The Poisson's ratio, Young's modulus and transverse speed of sound given here for 11 elemental crystals are results of MACE-MPA-0 calculations run in MACE.

| crystal | Poisson's ratio | Young's modulus (GPa) | transverse speed of sound (km/s) |
|---|---|---|---|
| C (R-3) | 0.103 | 1001 | 11.19 |
| C (diamond) | 0.093 | 877 | 10.73 |
| Mo (bcc) | 0.341 | 293 | 3.28 |
| Fe (bcc) | 0.292 | 256 | 3.56 |
| Fe (fcc) | 0.073 | 162 | 2.90 |
| Ge (diamond) | 0.258 | 107 | 2.87 |
| Ge (P4_32_12) | 0.261 | 92 | 2.58 |
| V (bcc) | 0.447 | 59 | 1.78 |
| Mg (hcp) | 0.289 | 48 | 3.26 |
| Sn (diamond) | 0.365 | 29 | 1.39 |
| Li (R-3m) | 0.347 | 13 | 2.92 |

C (R-3) has the highest Young's modulus in the set, 1001 GPa, while Li has the lowest Young's modulus, 13 GPa. In general, the transverse speed of sound is higher where the Young's modulus is higher. Compared with Mg, Ge (diamond) goes against the tendency. Its Young's modulus is higher (107 GPa against 48 GPa), but its transverse speed of sound is lower (2.87 km/s against 3.26 km/s). A similar exception appears for Ge (P4_32_12) relative to Li. Its Young's modulus is higher (92 GPa against 13 GPa), while its transverse speed of sound is lower (2.58 km/s against 2.92 km/s).